Below are 18 point defects in crystals that contain platinum with their distance to the site's neighbours and change in volume per atom, as calculated using MACE 0.3.16 with MACE-MPA-0.

```
crystal,crystal structure,defect,mean distance to neighbours (Å),change in volume (%)
PtTe,NiAs type,"Mn-doped, cell of 32 atoms",2.88,0.2
V3Pt,Pm-3n,"W-doped, cell of 32 atoms",2.82,0.7
PtMo3,Pm-3n,"Au-doped, cell of 32 atoms",2.82,0.3
TiAl3CuPt,Amm2,16.7% Zn,2.77,0.4
BaPt5,P6/mmm,3.33% Ag,2.76,0.4
Al3NiCuPt,R3m,"Fe-doped, cell of 24 atoms",2.75,0.7
Cu2AgPt,Pmm2,25% Mn,2.74,2.3
Pt2SiGe,P2_1/m,12.5% Zn,2.73,0.8
CoPt,R-3m,12.5% Zn,2.70,0.9
Al3Cu2PtIr2,Cmm2,"Mn-doped, cell of 32 atoms",2.69,-0.1
CoNiPt2,Cmmm,25% Fe,2.68,0.5
TiPtSi2,Pmn2_1,12.5% Ge,2.65,0.9
Fe2CoNi3Pt2,C2/m,12.5% Zn,2.65,0.2
AlPt,P2_13,25% Ga,2.64,0.8
Al2Ni3Pt3,Pmmm,"25% Fe, +2.4% biaxial strain in the (001) plane",2.63,0.2
Cu3Pt,Cu3Au type,"Co-doped, cell of 32 atoms",2.59,-0.9
MnFeNi5Pt,P4/mmm,5% Li,2.57,0.5
BaPt,NiAs type,25% Al,2.45,3.1
```

The largest distance to the site's neighbours in the table belongs to Mn-doped PtTe (2.88 Å), the smallest to BaPt with 25% Al (2.45 Å). Across these crystals, distance to the site's neighbours shows no clear dependence on change in volume per atom.